# Table: ionisation energy, electron affinity and minimum direct gap for films that contain oxygen

The table lists ionisation energy, electron affinity and minimum direct gap for 11 films that contain oxygen, calculated with revPBE in GPAW 26.7.0. All structures were relaxed with PBE before these calculations.

\begin{tabular}{lrrrrr}
\hline
crystal & crystal structure & film & ionisation energy (eV) & electron affinity (eV) & minimum direct gap (eV) \\
\hline
HfTiO4(001) & P2/c & 10.2 Å & 5.91 & 3.82 & 2.091 \\
Al2O3(100) & C2/m & 5.8 Å & 6.85 & 2.58 & 4.303 \\
GeO2(001) & P4\_12\_12 & 7.3 Å & 7.70 & 5.40 & 2.298 \\
Rh2O3(0001) & R-3c & 9.4 Å & 4.82 & 4.36 & 0.460 \\
Cs2O(11-20) & R-3m & 10.7 Å & 1.95 & 1.33 & 0.643 \\
Bi2SeO2(101) & I4/mmm & 11.2 Å & 4.47 & 3.11 & 1.549 \\
TiO2(100) & Pbcn & 6.9 Å & 7.68 & 5.11 & 2.570 \\
HfO2(100) & P4\_2/nmc & 3.6 Å & 6.02 & 2.07 & 3.991 \\
MgZnO2(11-20) & P3m1 & 8.2 Å & 5.58 & 3.40 & 2.178 \\
ZrO2(010) & P2\_1/c & 5.2 Å & 3.80 & 1.58 & 2.219 \\
MgSiO3(001) & C2/c & 7.4 Å & 5.67 & 3.07 & 2.679 \\
\hline
\end{tabular}

At the top in minimum direct gap stands Al2O3(100) with 4.303 eV, at the bottom Rh2O3(0001) with 0.460 eV. As a rule, where the ionisation energy is higher, the minimum direct gap is larger too. Compare GeO2(001) with HfO2(100): the ionisation energy of GeO2(001) is higher at 7.70 eV (against 6.02 eV), but its minimum direct gap of 2.298 eV is smaller than the 3.991 eV of HfO2(100). With almost equal ionisation energies (5.91 eV and 6.02 eV), HfTiO4(001) and HfO2(100) still differ clearly in minimum direct gap: 2.091 eV against 3.991 eV.